I calculated the band gaps of 10 crystals that contain zinc with PBE, using GPAW 26.7.0, and collected the results in the following table. Before these calculations, all structures had been relaxed with r2SCAN. The column with the mean atomic mass was added from the formulas and was not an output of the calculations.

| crystal | structure | band gap (eV) | mean atomic mass (u) |
|---|---|---|---|
| MgZnSi2O6 | C2/c | 4.1 | 24.2 |
| Zn2Al3InO8 | R-3m | 2.8 | 32.5 |
| Zn3SeS2 | R3 | 1.8 | 56.5 |
| ZnGeO3 | R3c | 1.8 | 37.2 |
| MgZn3O4 | I-42m | 1.4 | 35.6 |
| MgZnTe2 | P3m1 | 1.3 | 86.2 |
| Zn2TeSe | R3m | 0.6 | 84.3 |
| Zn3CdO4 | I-42m | 0.3 | 46.6 |
| ZnSiPb | P6_3/mmc | 0.0 | 100.2 |
| MgZn | Pmma | 0.0 | 44.8 |

When the crystals were compared, those with a higher mean atomic mass mostly had a smaller band gap. The trend was broken by MgZnTe2 and MgZn: although the mean atomic mass of MgZnTe2 (86.2 u) was higher than that of MgZn (44.8 u), its band gap (1.3 eV) was larger than that of MgZn (0.0 eV). Splitting the table into the 5 crystals that contain oxygen and the rest gave a mean band gap of 2.1 eV for the first group and 0.7 eV for the second.